Crystals that contain germanium: calculated density, electronic permittivity and static permittivity

The table below lists the density, electronic permittivity and static permittivity of 14 crystals that contain germanium, calculated with PBEsol in VASP. The column with the mean atomic mass is derived from the formula and not from any calculation.

```
crystal     structure  density (g/cm³)  electronic relative permittivity  mean atomic mass (u)  static relative permittivity
Ge3SnO8          C222              5.7                              4.13                  38.7                          12.3
NaTlGeF6        F-43m              4.8                              2.34                  46.0                           8.2
GeSnO4           Pmma              5.8                              4.20                  42.6                          13.8
ZrGePb2O6        Amm2              8.3                              5.96                  67.4                          56.8
MgGeO3            R-3              4.9                              3.61                  29.0                          10.7
MgGeO2             Pm              3.9                              4.74                  32.2                          19.1
Hf2SiGeO8         I-4              8.2                              4.51                  48.8                          16.1
Mg2SiGeO6          R3              4.4                              3.40                  24.5                          10.1
HfGeO4          F-43m              3.5                              2.30                  52.5                           4.0
HfSi4GeN8       F-43m              6.0                              6.42                  34.0                          14.2
Sr2TiGeO6       Fm-3m              5.7                              5.15                  39.2                          37.9
Si3GeSn2N8        R3m              5.9                              6.64                  36.2                          15.2
TiGeO3            R-3              4.0                              6.19                  33.7                          28.2
RbKGeF6          P3m1              3.8                              2.13                  34.6                           7.8
```

Crystals with a higher static permittivity tend to have a higher electronic permittivity as well. The comparison of Sr2TiGeO6 with Si3GeSn2N8 departs from the trend: the static permittivity is 37.9 for Sr2TiGeO6 and 15.2 for Si3GeSn2N8, but the electronic permittivity is 5.15 and 6.64, so Sr2TiGeO6 has the lower value.

Another counterexample is given by MgGeO2 and HfSi4GeN8. With 19.1, the static permittivity of MgGeO2 is higher than the 14.2 of HfSi4GeN8, whereas the electronic permittivity of MgGeO2, 4.74, is lower than that of HfSi4GeN8, 6.42. The highest electronic permittivity in the table belongs to Si3GeSn2N8 (6.64), the lowest to RbKGeF6 (2.13).